## Films that contain gallium compared by band gap and ionisation energy

Calculations with PBE in Quantum ESPRESSO 7.5 supplied the band gap and ionisation energy shown for the 13 films that contain gallium in this table.

| crystal | crystal structure | film | band gap (eV) | ionisation energy (eV) |
|---|---|---|---|---|
| AlGa2As2N(010) | Imm2 | 7.7 Å | 0.163 | 4.410 |
| Ga5Sb4As(100) | Imm2 | 6.5 Å | 0.201 | 4.674 |
| Al5GaAs4P2(010) | Cm | 6.0 Å | 0.359 | 5.314 |
| Ga3Sb2As(110) | – | 13 Å, As at the surface | 0.404 | 4.587 |
| Ga2SbAs(110) | – | 9 Å, As at the surface | 0.558 | 4.724 |
| AlGaPN(11-20) | P3m1 | 7.1 Å | 1.067 | 5.395 |
| GaAlSb2(11-20) | R3m | 4.4 Å | 1.165 | 4.971 |
| Ga3AsP2(11-20) | P3m1 | 7.9 Å | 1.211 | 5.219 |
| Ga2InSb2P(11-20) | P3m1 | 4.3 Å | 1.322 | 5.117 |
| Al2GaIn2As5(11-20) | R3m | 4.2 Å | 1.710 | 5.340 |
| Ga2O3(100) | – | 12 Å, Ga at the surface | 2.035 | 7.036 |
| Ga2Ge2O7(001) | C2/c | 13.9 Å | 2.719 | 7.343 |
| TaGaO4(010) | Pmc2_1 | 15.0 Å | 2.910 | 7.577 |

The ionisation energy ranges from 4.410 eV for AlGa2As2N(010) to 7.577 eV for TaGaO4(010). There is a broad tendency for the ionisation energy to follow the band gap, so that a larger band gap mostly comes with a higher ionisation energy.

Among the crystals that break the pattern are GaAlSb2(11-20) and Al5GaAs4P2(010), where a larger band gap for GaAlSb2(11-20) (1.165 eV against 0.359 eV) goes with a lower ionisation energy (4.971 eV against 5.314 eV). Another departure from the trend appears with Ga2InSb2P(11-20) and AlGaPN(11-20). Although the band gap of Ga2InSb2P(11-20) is larger (1.322 eV compared with 1.067 eV for AlGaPN(11-20)), its ionisation energy (5.117 eV) is lower than that of AlGaPN(11-20) (5.395 eV). Taking only the 3 crystals that contain oxygen, the ionisation energy averages 7.319 eV, whereas the others average 4.975 eV.